### Point defects in crystals that contain chromium: calculated gap between filled and empty levels and maximum atomic spin moment

For 10 point defects in crystals that contain chromium, the gap between filled and empty levels and maximum atomic spin moment given below were obtained from HSE06 calculations performed in VASP 6.6.1. Geometries were taken from a prior relaxation with r2SCAN.

\begin{tabular}{lrrrr}
\hline
crystal & crystal structure & defect & gap between filled and empty levels (eV) & max. spin moment of an atom (μB) \\
\hline
CrGaO3 & R3c & Ga-on-Cr antisite, cell of 40 atoms & 4.4 & 2.9 \\
CrBO3 & R-3c & P-doped, cell of 40 atoms & 2.5 & 2.9 \\
MgCr4CoO8 & F-43m & 6.25\% N & 1.5 & 2.9 \\
LiCrO2 & R-3m & F-doped, cell of 28 atoms & 0.9 & 3.1 \\
ZrCrO3 & Pnma & 8.33\% N & 0.5 & 3.7 \\
KCrS2 & R-3m & 25\% Sr & 0.1 & 3.8 \\
MgMnCr4Se8 & F-43m & Cd-doped, cell of 28 atoms & 0.0 & 4.4 \\
NaCrS2 & R-3m & Cr vacancy, cell of 27 atoms & 0.0 & 3.1 \\
Cr4AlCuSe8 & F-43m & 6.25\% I & 0.0 & 3.4 \\
Cr2CdSe4 & spinel & Cd vacancy, cell of 27 atoms & 0.0 & 3.2 \\
\hline
\end{tabular}

The 5 crystals that contain oxygen have a mean gap between filled and empty levels of 2.0 eV, the others one of 0.0 eV. Crystals with a larger maximum atomic spin moment tend to have a smaller gap between filled and empty levels.

Comparing ZrCrO3 with 8.33% N with the Cr vacancy in NaCrS2 gives a counterexample. The maximum atomic spin moment of ZrCrO3 with 8.33% N (3.7 μB) exceeds that of the Cr vacancy in NaCrS2 (3.1 μB), while the gap between filled and empty levels of ZrCrO3 with 8.33% N (0.5 eV) is larger than that of the Cr vacancy in NaCrS2 (0.0 eV). Likewise, KCrS2 with 25% Sr has a larger maximum atomic spin moment than the Cd vacancy in Cr2CdSe4 (3.8 μB and 3.2 μB, respectively), while the gap between filled and empty levels of KCrS2 with 25% Sr (0.1 eV) is larger than that of the Cd vacancy in Cr2CdSe4 (0.0 eV).